### Table of volume per atom and density for crystals of space group Fm-3m

The following volume per atom and density of 10 crystals of space group Fm-3m were calculated with SevenNet 0.13.0 at the SevenNet-0 level. Unlike the other columns, the mean atomic mass follows directly from the formula.

```
crystal    volume per atom (Å³)  mean atomic mass (u)  density (g/cm³)
LaH3                      10.80                 35.48              5.5
Mn3Al                     11.69                 47.95              6.8
Cs2GeF6                   21.62                 50.27              3.9
AlCu3                     12.40                 54.41              7.3
Sr2ZrPbO6                 15.24                 56.97              6.2
Ni3Pd                     12.06                 70.62              9.7
TaFePb2O6                 13.15                 74.72              9.4
K2SnBr6                   35.15                 75.15              3.6
Zr3V                      20.67                 81.15              6.5
Tl3BiF6                   23.69                 93.61              6.6
```

K2SnBr6 has the largest volume per atom in the table (35.15 Å³), and LaH3 has the smallest volume per atom (10.80 Å³). Where the volume per atom is larger, the mean atomic mass is mostly higher too. Compare Cs2GeF6 with Ni3Pd: the volume per atom is 21.62 Å³ against 12.06 Å³, while the mean atomic mass is 50.27 u against 70.62 u, so the mean atomic mass of Cs2GeF6 is lower despite its larger volume per atom.